### Point defects in crystals that contain lead: outward shift of the neighbours and defect formation energy

The outward shift of the neighbours and defect formation energy shown here for 10 point defects in crystals that contain lead come from PET-OMat-S+D3(BJ) calculations run in UPET.

| crystal | crystal structure | defect | mean outward shift of neighbours (Å) | defect formation energy (eV) |
|---|---|---|---|---|
| Si4PbC5 | R3m | Pb-on-Si antisite (site 4 of 4), cell of 30 atoms | 0.27 | 3.95 |
| CdPbI4 | R-3m | I vacancy (next to 3 Cd), cell of 23 atoms | 0.26 | 2.67 |
| NbAlPb2O6 | Pmm2 | Pb vacancy, cell of 29 atoms | 0.05 | 4.22 |
| Li2MgPb | P6_3/mmc | Li-on-Pb antisite, cell of 24 atoms | 0.00 | 1.67 |
| SnPb2I6 | P-3m1 | Sn vacancy, cell of 35 atoms | -0.04 | 2.25 |
| Au2Pb | cubic Laves | Pb vacancy, cell of 23 atoms | -0.06 | 1.10 |
| Pb2I3Cl | P3m1 | I vacancy (site 4 of 6), cell of 35 atoms | -0.14 | 2.55 |
| SnPb2I4Br2 | P3m1 | I vacancy (site 2 of 4), cell of 35 atoms | -0.16 | 2.58 |
| Si3PbC4 | Pmm2 | Pb vacancy, cell of 31 atoms | -0.23 | 2.36 |
| PbF4 | I4/mmm | Pb vacancy, cell of 24 atoms | -0.42 | 11.94 |

No clear relation between defect formation energy and outward shift of the neighbours can be seen in this table. For the defect energies, the defects are neutral and the reference for exchanged atoms is the pure elements.